Calculated work function, surface energy and density of states near the Fermi level of films that contain indium

Here are the calculated work function, surface energy and density of states near the Fermi level of 13 films that contain indium. Method: PBEsol, run in VASP.

| crystal | crystal structure | film | work function (eV) | surface energy (J/m²) | DOS within 0.2 eV of the Fermi level (states/eV per atom) |
|---|---|---|---|---|---|
| InFeCo2(110) | Heusler | 6.2 Å | 4.6 | 1.91 | 0.97 |
| TiIn(110) | P4/mmm | 6.3 Å | 4.2 | 1.43 | 1.45 |
| LaInPd2(10-10) | P6_3/mmc | 4.0 Å | 3.3 | 1.40 | 0.73 |
| InCo(110) | CsCl type | 4.3 Å | 4.4 | 1.31 | 1.71 |
| InNi2Sb(010) | Pmn2_1 | 18.3 Å | 4.1 | 1.23 | 0.53 |
| TaInS2(11-20) | P-6m2 | 6.6 Å | 4.3 | 1.22 | 0.33 |
| Li2InNi(110) | F-43m | 6.5 Å | 3.7 | 1.03 | 0.59 |
| TaInSe2(11-20) | P-6m2 | 10.2 Å | 4.2 | 0.91 | 0.37 |
| In3Ag2(10-10) | P-3m1 | 4.1 Å | 4.0 | 0.82 | 0.68 |
| Li4InAg2Bi(11-20) | R3m | 4.6 Å | 3.5 | 0.66 | 0.32 |
| AlInAs2(10-10) | P-3m1 | 13.3 Å | 5.1 | 0.65 | 0.41 |
| BaIn2SiGe(100) | I4mm | 9.2 Å | 3.7 | 0.56 | 0.50 |
| In2AuSb2(001) | P2/c | 8.6 Å | 4.3 | 0.49 | 0.38 |

In density of states near the Fermi level, Li4InAg2Bi(11-20) sits at the bottom with 0.32 states/eV per atom. InCo(110) sits at the top with 1.71 states/eV per atom. In most cases, the crystal with the higher density of states near the Fermi level also has the higher surface energy. Not all crystals follow this. BaIn2SiGe(100) has a higher density of states near the Fermi level than TaInS2(11-20), 0.50 states/eV per atom against 0.33 states/eV per atom. Its surface energy, 0.56 J/m², is still lower than the 1.22 J/m² of TaInS2(11-20).